**Computed formation energies for a set of crystals that contain zirconium**

Using GPAW at the r2SCAN level, we have calculated the formation energies of 14 crystals that contain zirconium. The results are collected in the table below. The mean atomic mass requires no calculation, as it is fixed by the chemical formula.

```
crystal     structure  formation energy (eV/atom)  mean atomic mass (u)
ZrTi4N5          Immm                       -1.89                 35.27
ZrHfSi2O8        Imm2                       -3.09                 37.82
ZrHfTi2O8        Pmmm                       -3.46                 41.12
ZrTiN2           P3m1                       -1.89                 41.78
Zr3CN2          P-6m2                       -1.56                 52.28
ZrNbN2          Fd-3m                       -1.55                 53.04
ZrHfTiN3       P2_1/m                       -1.89                 59.93
ZrTaNb4N6        C2/m                       -1.28                 60.65
ZrCuSiAs       P4/nmm                       -0.69                 64.44
ZrWS4              Pc                       -1.01                 67.22
ZrHfSi3            Cc                       -0.57                 70.79
ZrSnTeS3           P1                       -0.81                 72.29
ZrZnCu2Se4       Aem2                       -0.71                 74.95
Zr3Hf3AlSn         R3                       -0.26                119.35
```

In broad terms, the formation energy tends to be higher where the mean atomic mass is higher. One exception is ZrHfTi2O8 relative to ZrTi4N5. The mean atomic mass is 41.12 u for ZrHfTi2O8 and 35.27 u for ZrTi4N5, but the formation energy of ZrHfTi2O8, -3.46 eV/atom, is lower than the -1.89 eV/atom of ZrTi4N5.

It should be borne in mind that such calculations cannot show whether every crystal considered here can be made, and some are purely hypothetical.